Calculations with PBEsol in VASP gave the maximum shift of a host atom and outward shift of the neighbours of 16 point defects in crystals that contain magnesium shown in the table.

```
crystal      crystal structure                                                                 defect  max. shift of a host atom (Å)  mean outward shift of neighbours (Å)
Mg3HgSeS3                   Pm                                           Hg vacancy, cell of 31 atoms                          0.856                                -0.407
MgCdSe2                  I-42d                                           Mg vacancy, cell of 31 atoms                          0.177                                -0.172
MgZn                  P6_3/mmc                             Mg vacancy (6-fold site), cell of 35 atoms                          0.174                                -0.170
Mg3Cd3Se2S4                 Cm                              S vacancy (site 4 of 4), cell of 35 atoms                          1.061                                -0.141
Mg3Sb2                    C2/m  Sb vacancy, −2% biaxial strain in the (10-10) plane, cell of 29 atoms                          0.463                                -0.112
Mg4HfN4                  P-43m                      Hf-on-Mg antisite (site 1 of 2), cell of 36 atoms                          0.112                                -0.033
Mg                         fcc                                           Mg vacancy, cell of 35 atoms                          0.030                                -0.026
MgAl2              cubic Laves                                           Mg vacancy, cell of 47 atoms                          0.073                                -0.018
MgScB4                    Pmmm                                           Mg vacancy, cell of 23 atoms                          0.054                                 0.006
Mg3Zn2O5                  R-3m                             O vacancy (next to 6 Mg), cell of 39 atoms                          0.018                                 0.017
Mg3ZnS4                   Cmmm                             Mg vacancy (site 2 of 2), cell of 31 atoms                          0.133                                 0.046
MgSiO3                    Pnma                                    Si-on-Mg antisite, cell of 40 atoms                          0.171                                 0.079
MgSiN2                  Pna2_1                                    Si-on-Mg antisite, cell of 32 atoms                          0.774                                 0.088
MgZnW2O8                    P2                       Mg-on-W antisite (site 1 of 2), cell of 24 atoms                          0.180                                 0.121
MgZnCd2O4                  R3m                                    Cd-on-Zn antisite, cell of 32 atoms                          0.244                                 0.170
MgZn2CdO4                   Pm                                           Mg vacancy, cell of 31 atoms                          0.838                                 0.418
```

No clear dependence of maximum shift of a host atom on outward shift of the neighbours is apparent in these data.